## Electron affinity and band gap of films with (111) faces

Let's look at 14 films with (111) faces. We use GPAW with PBE to calculate their electron affinity and band gap, and the table sums them up.

| crystal | crystal structure | film | electron affinity (eV) | band gap (eV) |
|---|---|---|---|---|
| C(111) | diamond | 22.6 Å, H-capped | 0.86 | 2.55 |
| BaF2(111) | fluorite | 14.5 Å | 1.13 | 6.10 |
| Rb2Se(111) | antifluorite | 4.6 Å | 1.37 | 1.60 |
| PbF2(111) | fluorite | 6.9 Å | 2.11 | 4.47 |
| SrH2(111) | – | 10 Å, H at the surface | 2.48 | 1.70 |
| Mg2Sn(111) | antifluorite | 15.7 Å | 3.16 | 0.17 |
| Si4H(111) | – | 13 Å, H-capped, H at the surface | 3.73 | 0.98 |
| Si(111) | diamond | 12.5 Å, H-capped | 3.78 | 1.01 |
| Li4Cu2Te3(111) | – | 11 Å, Cu at the surface | 4.06 | 0.92 |
| Ge(111) | diamond | 10.0 Å, H-capped | 4.19 | 0.35 |
| Si3Br(111) | – | 10 Å, H-capped, Br at the surface | 4.46 | 0.91 |
| Si4Br(111) | – | 13 Å, H-capped, Br at the surface | 4.48 | 0.82 |
| Si4Cl(111) | – | 13 Å, H-capped, Cl at the surface | 4.84 | 0.87 |
| K2PdCl6(111) | Fm-3m | 17.2 Å | 5.60 | 1.25 |

Of all these crystals, C(111) shows the smallest electron affinity at 0.86 eV, while K2PdCl6(111) reaches 5.60 eV, the largest electron affinity here. When the band gap goes up, the electron affinity mostly goes down. Not every pair follows it. K2PdCl6(111) has a band gap of 1.25 eV and Mg2Sn(111) one of 0.17 eV, but the electron affinity of K2PdCl6(111) is 5.60 eV, which is larger than the 3.16 eV of Mg2Sn(111). Averaging the electron affinity over the 5 crystals that contain silicon gives 4.26 eV. Over the remaining crystals it gives 2.77 eV.